# Table of band gaps for crystals that contain gallium

This table holds calculated band gaps for 18 crystals that contain gallium. I ran the calculations in VASP 6.6.1 at the HSE06 level. I had relaxed the crystal structures with r2SCAN before these calculations. No calculation was needed for the mean atomic mass, since the formula fixes it.

```
crystal,structure,mean atomic mass (u),band gap (eV)
Al3GaIn2Sb3As3,Cm,81,0.5
Ga2Cu,P4/mmm,68,0.0
AlGaIn4Sb6,Pm,107,0.5
Ga4SbAs3,Cm,78,0.9
AlGa2N3,Imm2,35,3.8
AlGaIn8As10,Cm,88,0.6
GaCuO2,P6_3/mmc,41,2.4
GaN,R3m,42,3.1
AlGaIn4Bi4P2,C222,121,0.0
GaIn2Sb2As,P3m1,103,0.0
Ga3As2P,I-4m2,65,1.8
Al2GaInP4,P3m1,45,2.0
GaIr,Pnma,131,0.0
Al2Ga2SbAs3,Pm,67,1.4
GaInBAs3,Imm2,70,0.8
AlGa6Sb4N3,R3m,70,0.0
Al3GaSb3As,Amm2,74,0.5
AlGaIn4N6,Cm,53,1.7
```

Averaged over the 4 crystals that contain nitrogen, the band gap is 2.1 eV. For the rest it is 0.8 eV. As a rule, the mean atomic mass falls as the band gap rises in this table, though not in every case. I note AlGaIn8As10 and Ga2Cu as one departure from the rule. The band gap of AlGaIn8As10 (0.6 eV) is larger than that of Ga2Cu (0.0 eV), and still its mean atomic mass, 88 u, is higher than 68 u. I cannot tell from these calculations whether every crystal listed here can be made. Some are known only on paper.